Results for crystals that contain gold: Fermi velocity and density

Here are 8 crystals that contain gold with their Fermi velocity and density, calculated with PBEsol using GPAW. As for the mean atomic mass, that is taken from the formula rather than calculated.

```
crystal            mean Fermi velocity (×10⁵ m/s)  mean atomic mass (u)  density (g/cm³)
GaAuS2 (P-3m1)                              4.387                  82.7            7.839
MgZn2Au (Heusler)                          13.964                  88.0            9.424
Li2TlAu (F-43m)                            10.398                 103.8            9.846
InCuAuSn (P3m1)                            10.760                 123.5           10.255
CuAu (P4/mmm)                              10.918                 130.3           14.984
NiAu2Sn (Heusler)                           6.144                 142.8           14.318
InAgAu2 (Pmm2)                             11.491                 154.2           14.162
YAu3 (Cu3Au type)                           7.002                 170.0           14.343
```

The highest Fermi velocity belongs to MgZn2Au (13.964 ×10⁵ m/s), while GaAuS2 has the lowest (4.387 ×10⁵ m/s). The Fermi velocity and the density don't seem to be related in any clear way here. Take InCuAuSn and CuAu. Their Fermi velocity is almost equal (10.760 ×10⁵ m/s against 10.918 ×10⁵ m/s), while their density differs clearly (10.255 g/cm³ against 14.984 g/cm³).